**Computed Young's modulus, Debye temperature and formation energy for crystals of space group C2/c**

The values in the table are the Young's modulus, Debye temperature and formation energy of 15 crystals of space group C2/c, each calculated with SevenNet-l3i5 in SevenNet.

```
crystal    Young's modulus (GPa)  elastic Debye temperature (K)  formation energy (eV/atom)
Co5B2                        218                          502.4                       -0.25
Mn5B2                        205                          502.9                       -0.30
Fe5B2                        216                          522.0                       -0.31
NiP2                         128                          445.0                       -0.39
PdP2                          75                          294.3                       -0.45
PtP2                         101                          278.2                       -0.64
Sr3Si2P4                      64                          314.9                       -0.89
GdNbS4                        68                          277.2                       -1.31
YTaS4                         74                          280.6                       -1.34
CsAlS2                        16                          151.4                       -1.36
Zr2HfN3                      316                          526.8                       -1.75
Ca2In2O5                     116                          406.3                       -2.04
CaCdSi2O6                     83                          402.7                       -2.54
LuTiSi2O7                    123                          443.1                       -3.00
LuScTi2O7                    119                          429.1                       -3.34
```

Crystals with a higher Young's modulus mostly had a higher Debye temperature as well. Not every pair followed this tendency. PtP2 had the higher Young's modulus (101 GPa against 64 GPa for Sr3Si2P4), yet its Debye temperature was lower: 278.2 K against 314.9 K. The mean Young's modulus was 213 GPa for the 3 crystals that contain boron and 107 GPa for the remainder.